# Calculated extinction coefficient at 589 nm, extinction coefficient at 193 nm and formation energy of crystals that contain nickel

Below are 8 crystals that contain nickel. The extinction coefficient at 589 nm, extinction coefficient at 193 nm and formation energy shown for them are PBEsol results from GPAW 26.7.0.

```
crystal     structure  extinction coefficient at 589 nm  extinction coefficient at 193 nm  formation energy (eV/atom)
Ni3Pt      Cu3Au type                               4.3                              1.71                       −0.06
Ni6PtSn        P4/mmm                               4.0                              1.96                       −0.13
MnNi6Sn        P4/mmm                               4.1                              1.99                       −0.14
Nb2Ni5Pd5        Pmmm                               4.2                              1.99                       −0.24
Ta2Ni5Pd5        Pmmm                               3.7                              2.01                       −0.28
NiGe             Pnma                               3.5                              2.47                       −0.38
NiIrGe2        Pmc2_1                               2.7                              2.52                       −0.37
NiIrGe2        P2_1/c                               2.8                              2.57                       −0.37
```

Ni3Pt has the highest extinction coefficient at 589 nm here, 4.3. NiIrGe2 (Pmc2_1) has the lowest, 2.7. Now compare the extinction coefficient at 193 nm with the extinction coefficient at 589 nm. Crystals whose extinction coefficient at 193 nm is higher mostly have a lower extinction coefficient at 589 nm. This is a tendency, not a strict rule. Nb2Ni5Pd5 and Ni6PtSn break the pattern. The extinction coefficient at 193 nm of Nb2Ni5Pd5 is higher: 1.99 against 1.96. But its extinction coefficient at 589 nm is higher: 4.2 against 4.0. Now split the table. 3 crystals contain germanium. Their mean extinction coefficient at 589 nm is 3.0. The others average 4.1.